# Crystals of four elements compared by densities of states near the Fermi level

This table holds densities of states near the Fermi level for 14 crystals of four elements. The values come from HSE06 calculations run in the unnamed code. These calculations start from structures that had already been relaxed with r2SCAN. Mean atomic masses are listed for reference. They follow from the formula alone.

| crystal | mean atomic mass (u) | DOS within 0.2 eV of the Fermi level (states/eV per atom) |
|---|---|---|
| AlMo4SiN2 (P-6m2) | 58 | 0.579 |
| Zr3Ti3SiGe2 (P-62m) | 66 | 0.427 |
| Ti2NbWSi4 (Pmm2) | 61 | 0.400 |
| MnPbPF (P4/nmm) | 78 | 0.392 |
| CoNiPtSi3 (R3m) | 66 | 0.368 |
| Zr2Ta2VN5 (P-6m2) | 67 | 0.321 |
| BaPdS2O (Cmcm) | 65 | 0.318 |
| ZrHf2NbN4 (P4/mmm) | 75 | 0.308 |
| Zr3NbC2N2 (R-3m) | 52 | 0.276 |
| TiTaV2Ge2 (P4mm) | 79 | 0.274 |
| CuAgAuSn (Pmmm) | 122 | 0.258 |
| CaMnPF (P4/nmm) | 36 | 0.195 |
| Hf4BiAsP2 (P-6m2) | 132 | 0.183 |
| Ga2InAsN2 (P3m1) | 60 | 0.087 |

For the density of states near the Fermi level, the two ends of the table are Ga2InAsN2 at 0.087 states/eV per atom and AlMo4SiN2 at 0.579 states/eV per atom. In this table, the density of states near the Fermi level and the mean atomic mass are not related in any clear way.